The table lists the elastic constant C11 and longitudinal speed of sound of 15 crystals of space group R-3m. All values were calculated with GFN1-xTB in tblite.

| crystal | C11 (GPa) | longitudinal speed of sound (km/s) |
|---|---|---|
| SiC4 | 649.5 | 14.2 |
| BP | 325.6 | 10.7 |
| TiSi5N8 | 462.9 | 10.7 |
| ZrSi5N8 | 426.4 | 9.9 |
| Si5SnN8 | 449.7 | 9.9 |
| Ti4VC5 | 449.9 | 9.1 |
| HfSi5N8 | 435.3 | 8.9 |
| Ti5C2N3 | 405.7 | 8.6 |
| AlP | 83.2 | 6.5 |
| Si3Sn | 129.5 | 6.0 |
| SiGe | 136.9 | 6.0 |
| In4AsP3 | 159.7 | 4.9 |
| Cu2ICl | 110.1 | 4.3 |
| InP | 66.7 | 4.2 |
| Ag2ICl | 80.0 | 3.4 |

In most cases, a higher elastic constant C11 goes with a higher longitudinal speed of sound. Ti4VC5 does not fit the pattern when set beside BP. Its elastic constant C11 is higher (449.9 GPa against 325.6 GPa). Its longitudinal speed of sound is lower (9.1 km/s against 10.7 km/s). In4AsP3 and AlP also depart from the trend. With 159.7 GPa, In4AsP3 has a higher elastic constant C11 than AlP, which has 83.2 GPa. The longitudinal speed of sound of In4AsP3 (4.9 km/s) is still lower than the longitudinal speed of sound of AlP (6.5 km/s). Of all crystals in the table, SiC4 has the highest longitudinal speed of sound, at 14.2 km/s. The lowest longitudinal speed of sound belongs to Ag2ICl, at 3.4 km/s. Consider TiSi5N8 10.7 km/s, ZrSi5N8 9.9 km/s, HfSi5N8 8.9 km/s. Only one element changes, going down its group. The longitudinal speed of sound drops each time.